Computed effective electron mass and minimum direct gap of selected crystals that contain oxygen

Listed here are the effective electron mass and minimum direct gap of 10 crystals that contain oxygen, as obtained from LDA calculations run in FLEUR. The calculations used structures that had first been relaxed with r2SCAN. The mean atomic mass column needs no calculation, since it follows from the formula alone.

```
crystal                    electron mass (mₑ)  mean atomic mass (u)  minimum direct gap (eV)
Mg4ZnSnO6 (P-3m1)                       0.754                    31                      1.1
ScAlO3 (cubic perovskite)               0.587                    24                      2.2
AlInCu2O4 (P2/m)                        0.565                    42                      1.2
Ca2OF2 (Cmmm)                           0.596                    27                      3.1
ZrSnO3 (P4mm)                           0.352                    52                      2.1
SrTiO3 (cubic perovskite)               0.537                    37                      2.1
MgZn4O5 (R-3m)                          0.221                    37                      1.4
ZrHfPb2O6 (Fm-3m)                       0.267                    78                      2.3
NbVAg2O6 (Fm-3m)                        0.266                    46                      0.3
BaSnO3 (cubic perovskite)               0.147                    61                      1.1
```

Of the crystals in the table, Mg4ZnSnO6 has the largest effective electron mass (0.754 mₑ) and BaSnO3 the smallest (0.147 mₑ). Crystals with a larger effective electron mass mostly have a lower mean atomic mass. One exception is ZrSnO3. Its effective electron mass is larger than that of MgZn4O5 (0.352 mₑ against 0.221 mₑ), and still its mean atomic mass, at 52 u, is higher than that of MgZn4O5, at 37 u. ZrHfPb2O6 and NbVAg2O6 have nearly the same effective electron mass (0.267 mₑ and 0.266 mₑ) but clearly different mean atomic mass (78 u and 46 u).